## Values of band gaps for a set of crystals of three elements

Here are 15 crystals of three elements with their band gaps, calculated with M06 using VASP. The crystal structures were relaxed with r2SCAN before these calculations. Keep in mind that the mean atomic mass comes from the formula, not from the calculations.

```
crystal                mean atomic mass (u)  band gap (eV)
Ba2AuAs (Heusler)                     136.6            1.4
MgHg2Te3 (P3m1)                       134.7            1.2
Sr2AuAs (Heusler)                     111.8            1.3
MgCd2Te3 (P3m1)                       105.3            2.3
ScAuGe (half-Heusler)                 104.9            1.1
ScAuSi (half-Heusler)                  90.0            1.1
MgZn2Te3 (P3m1)                        89.6            2.7
Ca2AuAs (Heusler)                      88.0            0.8
Al3Ga2Sb5 (I-4m2)                      82.9            1.6
Be4Te3Se (P-4m2)                       62.2            3.5
Al3Ga2As5 (I-4m2)                      59.5            2.5
AgPN2 (I-42d)                          41.7            4.2
Al3Ga2P5 (I-4m2)                       37.5            3.0
CuPN2 (I-42d)                          30.6            4.4
NaPN2 (I-42d)                          20.5            7.3
```

In terms of band gap, the range runs from 0.8 eV for Ca2AuAs up to 7.3 eV for NaPN2. Crystals with a larger band gap mostly have a lower mean atomic mass, though not in every case. Against this, Ba2AuAs has a larger band gap than Ca2AuAs (1.4 eV against 0.8 eV), while its mean atomic mass is higher: 136.6 u against 88.0 u.